### Crystals that contain silicon: volume per atom and formation energy

Calculations with SevenNet-0 in SevenNet gave the volume per atom and formation energy of 14 crystals that contain silicon, which are listed in the table.

```
crystal            volume per atom (Å³)  formation energy (eV/atom)
Y2Si2O7 (P2_1/m)                  13.30                      -3.261
HfSi3O8 (P-4m2)                   20.13                      -2.947
SiO2 (P6_3/mmc)                   17.29                      -2.834
ZrSiO4 (Pmmm)                     10.84                      -2.681
ScCo2Si2 (I4/mmm)                 13.70                      -0.825
Zr3PtSi4 (Pm)                     17.38                      -0.768
PdPt7Si7Ge (Pm)                   15.61                      -0.641
ZrTiTaNiSi4 (Pm)                  15.74                      -0.624
Ta2WSi6 (C222)                    14.33                      -0.452
Ba2Si3Ge (C222_1)                 27.00                      -0.435
CaSi2 (P6/mmm)                    20.46                      -0.333
Si4Ge (Cm)                        20.98                      -0.006
Si5Ge2Sn (R3m)                    22.70                       0.061
SiGe5P8 (Pm)                      23.18                       0.096
```

The formation energy was highest for SiGe5P8 and lowest for Y2Si2O7, with values of 0.096 eV/atom and -3.261 eV/atom. A larger volume per atom tended to go with a higher formation energy in this table.

An example that did not follow was HfSi3O8 against Ta2WSi6. The volume per atom was 20.13 Å³ for HfSi3O8 and 14.33 Å³ for Ta2WSi6, yet the formation energy of HfSi3O8 (-2.947 eV/atom) was lower than that of Ta2WSi6 (-0.452 eV/atom). The mean formation energy was -2.931 eV/atom for the 4 crystals that contain oxygen and -0.393 eV/atom for the rest. HfSi3O8 and CaSi2 had nearly the same volume per atom (20.13 Å³ and 20.46 Å³) but clearly different formation energies (-2.947 eV/atom and -0.333 eV/atom).